Crystals that contain selenium: maximum instantaneous d-shell moment and Sommerfeld coefficient

Calculations with PBEsol+DMFT in w2dynamics 1.1.5 on the bands of Quantum ESPRESSO 7.5 were carried out for 9 crystals that contain selenium. The table gives the resulting maximum instantaneous d-shell moment and Sommerfeld coefficient. The crystal structures were relaxed beforehand with r2SCAN+D3(BJ). The DMFT results are for the paramagnetic state at 600 K. The mean atomic mass is derived from the formula alone and does not come from the calculations.

| crystal | mean atomic mass (u) | max. instantaneous moment of a d shell (μB) | Sommerfeld coefficient γ (mJ/(K²·mol of atoms)) |
|---|---|---|---|
| VSn3Se8 (P-3m1) | 87 | 2.10 | 3.783 |
| Ni2PtSe6 (R-3) | 87 | 1.09 | 1.267 |
| PdSe2 (CdI2 type) | 88 | 0.95 | 0.991 |
| TiTeSe (P2_1/m) | 85 | 1.51 | 0.899 |
| TiSe2 (R-3m) | 69 | 1.47 | 0.591 |
| TiWSe2S2 (P3m1) | 76 | 1.48 | 0.557 |
| TiSe2 (P6_3/mmc) | 69 | 1.47 | 0.495 |
| TiSe2 (R3m) | 69 | 1.47 | 0.488 |
| TiMoSe2S2 (P3m1) | 61 | 1.75 | 0.423 |

Crystals with a higher mean atomic mass tend to have a larger Sommerfeld coefficient as well. PdSe2 and VSn3Se8 run against this tendency. PdSe2 has the higher mean atomic mass of the two (88 u against 87 u), yet its Sommerfeld coefficient is smaller (0.991 mJ/(K²·mol of atoms) against 3.783 mJ/(K²·mol of atoms)). For the 6 entries that contain titanium, the Sommerfeld coefficient averages 0.576 mJ/(K²·mol of atoms). The remaining entries average 2.014 mJ/(K²·mol of atoms).